Here we summarize PBE calculations in FLEUR of the degree of spin polarisation near the Fermi level and density of states near the Fermi level for 9 crystals that contain copper. We took the structures as relaxed with LDA and did not relax them again. The column with the mean atomic mass needs no calculation, since it follows from the formula.

\begin{tabular}{lrrr}
\hline
crystal & degree of spin polarisation (\%) & DOS within 0.2 eV of the Fermi level (states/eV per atom) & mean atomic mass (u) \\
\hline
CoCu2 (fluorite) & 77 & 1.7 & 62 \\
CoNiCu (P3m1) & 65 & 1.0 & 60 \\
VCu2BrN2 (P-6m2) & 8 & 0.6 & 48 \\
InCoCuPd (F-43m) & 65 & 1.2 & 86 \\
Co4Cu (Immm) & 67 & 0.9 & 60 \\
Co2Ni2Cu (R3m) & 68 & 1.0 & 60 \\
Co4Ni3Cu (Pmmm) & 72 & 1.1 & 59 \\
CoCu3 (Cmmm) & 46 & 0.6 & 62 \\
Co3Cu2 (Immm) & 67 & 1.0 & 61 \\
\hline
\end{tabular}

Of all the crystals listed, CoCu2 has the highest degree of spin polarisation near the Fermi level (77 %) and VCu2BrN2 the lowest (8 %). There is a tendency for the degree of spin polarisation near the Fermi level and the density of states near the Fermi level to rise together, so a higher degree of spin polarisation near the Fermi level usually comes with a higher density of states near the Fermi level.

The trend does not hold for Co2Ni2Cu and InCoCuPd. With 68 % against 65 %, Co2Ni2Cu has the higher degree of spin polarisation near the Fermi level, and still its density of states near the Fermi level, at 1.0 states/eV per atom, is lower than that of InCoCuPd, at 1.2 states/eV per atom. Co4Cu and CoNiCu also go against the tendency. The degree of spin polarisation near the Fermi level of Co4Cu is higher (67 % against 65 %), but its density of states near the Fermi level (0.9 states/eV per atom) is lower than that of CoNiCu (1.0 states/eV per atom).